## Computed shear modulus and maximum zone-centre phonon frequency without LO shift for crystals that contain cadmium

For 12 crystals that contain cadmium, the shear modulus and maximum zone-centre phonon frequency without LO shift were calculated with PBE+D3 using CP2K and are given below.

| crystal | structure | shear modulus (GPa) | max. phonon at Γ, no LO shift (cm⁻¹) |
|---|---|---|---|
| Cd3Bi2S2Cl8 | C2/m | 11.19 | 340.5 |
| CdZnS2 | P3m1 | 22.61 | 323.8 |
| Cd5Hg2TeS6 | R3m | 13.78 | 292.2 |
| Cd2Hg2SeS3 | P3m1 | 13.69 | 280.9 |
| Cd3TeSeS | P3m1 | 12.39 | 262.5 |
| CdS | zinc blende | 16.65 | 232.8 |
| CdHgBr4 | P-4m2 | 3.71 | 194.6 |
| CdSe | zinc blende | 13.90 | 168.3 |
| CdHgI4 | P-4m2 | 5.33 | 164.0 |
| CdTe | wurtzite | 11.74 | 146.0 |
| CdTe | zinc blende | 12.67 | 144.5 |
| SrCd | CsCl type | 14.51 | 97.4 |

Within this set, knowing the shear modulus of a crystal says little about its maximum zone-centre phonon frequency without LO shift. Of the crystals in the table, 4 contain mercury. Their mean shear modulus is 9.13 GPa, while the others average 14.46 GPa. The shear modulus hardly distinguishes Cd5Hg2TeS6 from CdSe, at 13.78 GPa and 13.90 GPa. The maximum zone-centre phonon frequency without LO shift, at 292.2 cm⁻¹ and 168.3 cm⁻¹, does. CdZnS2 shows the highest shear modulus in the table, 22.61 GPa, while CdHgBr4 shows the lowest, 3.71 GPa.